# Band gaps for a set of crystals of space group Cm that contain gallium

The entries in the table are the band gaps of 9 crystals of space group Cm that contain gallium, computed with rev-vdW-DF2 in VASP 6.6.1. The geometries entering these calculations come from an earlier relaxation with PBEsol. The mean atomic mass in the table is not a result of the calculations but follows directly from the chemical formula.

| crystal | band gap (eV) | mean atomic mass (u) |
|---|---|---|
| Ga6Bi5Sb | 0.000 | 132.08 |
| AlGaSe3 | 0.695 | 66.72 |
| Al2Ga2Se5S | 0.727 | 62.03 |
| GaIn5N6 | 0.000 | 60.66 |
| Al2Ga2Se3S3 | 0.815 | 52.65 |
| AlGa | 0.000 | 48.35 |
| AlGaSeS2 | 1.086 | 47.96 |
| Y2ScGaN4 | 0.763 | 43.56 |
| AlGaS3 | 1.356 | 38.58 |

The 4 crystals that contain sulfur have a mean band gap of 0.996 eV, compared with 0.292 eV for the rest. If the crystals are compared in pairs, the one with the larger band gap mostly has the lower mean atomic mass. An exception is found in Al2Ga2Se5S and AlGa, where the crystal with the larger band gap, Al2Ga2Se5S (0.727 eV against 0.000 eV), has the higher mean atomic mass, 62.03 u against 48.35 u. A further exception is found for AlGaSe3 and GaIn5N6. The band gap of AlGaSe3 is larger (0.695 eV against 0.000 eV), yet its mean atomic mass is higher (66.72 u against 60.66 u).